In this exercise we work with 8 crystals that contain silver, whose volume per atom and minimum direct gap were computed at the vdW-DF-cx level in SIESTA. Keep in mind that the mean atomic mass follows from the formula alone.

```
crystal      structure  mean atomic mass (u)  volume per atom (Å³)  minimum direct gap (eV)
CdAgHCO3         P-6m2                  40.2                11.998                      2.2
ScAgO2        P6_3/mmc                  46.2                13.709                      2.6
GaAgO2        P6_3/mmc                  52.4                12.243                      1.7
AlAgSeS     I2_12_12_1                  61.5                22.901                      1.7
AgSbCl4           C2/m                  61.9                26.963                      1.5
Cs2AgAsCl6       Fm-3m                  66.1                28.055                      2.3
Cs2InAgCl6       Fm-3m                  70.1                28.751                      0.9
AgAsBr4           C2/m                  83.7                27.985                      1.1
```

The volume per atom ranges from 11.998 Å³ for CdAgHCO3 up to 28.751 Å³ for Cs2InAgCl6. Mean atomic mass and volume per atom tend to move together here, a higher mean atomic mass mostly coming with a larger volume per atom. Against the tendency, GaAgO2 combines a higher mean atomic mass than ScAgO2 (52.4 u against 46.2 u) with a volume per atom that is smaller (12.243 Å³ against 13.709 Å³).